Calculations with r2SCAN in VASP provided the band gap on the k-point mesh and net spin moment per atom for the 11 crystals that contain oxygen in the following table. Before these calculations, all structures had been relaxed with PBE+U. A gap below 0.1 eV counts as zero. The column of mean atomic mass derives from the chemical formula rather than from the calculations.

| crystal | structure | mean atomic mass (u) | gap on the k-point mesh (eV) | net moment per atom (μB) |
|---|---|---|---|---|
| MnAlBO4 | Ccc2 | 22.39 | 3.0 | 0.000 |
| MgNi3Si2O8 | P-3m1 | 27.47 | 2.9 | 0.000 |
| MnAl4O7 | C2/c | 22.90 | 2.8 | 0.000 |
| CsNaMnO2 | Cccm | 48.57 | 1.8 | 0.000 |
| NaNiNO4 | Pnma | 22.81 | 1.1 | 0.286 |
| Li3Mn5Ag4O12 | C2/m | 38.29 | 0.6 | 0.167 |
| MgNbCoO4 | P4_122 | 34.31 | 0.5 | 0.286 |
| V3Ag2SbO8 | C2/m | 44.17 | 0.4 | 0.143 |
| La3Ni5SiO14 | P3 | 41.84 | 0.0 | 0.304 |
| CrNi3Ag4O8 | R-3m | 49.22 | 0.0 | 0.375 |
| MnAl4FeO8 | I-4m2 | 24.76 | 0.0 | 0.071 |

In general, a larger net spin moment per atom goes with a smaller band gap on the k-point mesh in this table, though not in every case. Compared with MnAl4FeO8, NaNiNO4 has the larger net spin moment per atom (0.286 μB against 0.071 μB), but its band gap on the k-point mesh, 1.1 eV, is larger than the 0.0 eV of MnAl4FeO8. A mean band gap on the k-point mesh of 0.3 eV holds for the 3 crystals that contain silver, against 1.5 eV for all others.